Crystals with the antifluorite structure: shear modulus and lattice parameter a

All values in the table were calculated with optB86b-vdW using VASP 6.6.1. They cover the shear modulus and lattice parameter a of 8 crystals with the antifluorite structure.

| crystal | shear modulus (GPa) | a (Å) |
|---|---|---|
| Ga2Au | 15.78 | 6.1452 |
| Rh2Sb | 52.65 | 6.0046 |
| Ga2Pt | 20.28 | 5.9639 |
| Al2Ru | 40.59 | 5.8442 |
| Al2Cu | 56.11 | 5.7603 |
| Rh2As | 73.99 | 5.7088 |
| Al2Ni | 53.22 | 5.6577 |
| Co2P | 114.42 | 5.1316 |

In the table, Co2P has the smallest lattice parameter a, 5.1316 Å, and Ga2Au the largest, 6.1452 Å. Lattice parameter a and shear modulus mostly move in opposite directions in this set. The trend does not hold for Rh2Sb compared with Ga2Pt. With a lattice parameter a of 6.0046 Å against 5.9639 Å, Rh2Sb still has the higher shear modulus, 52.65 GPa against 20.28 GPa.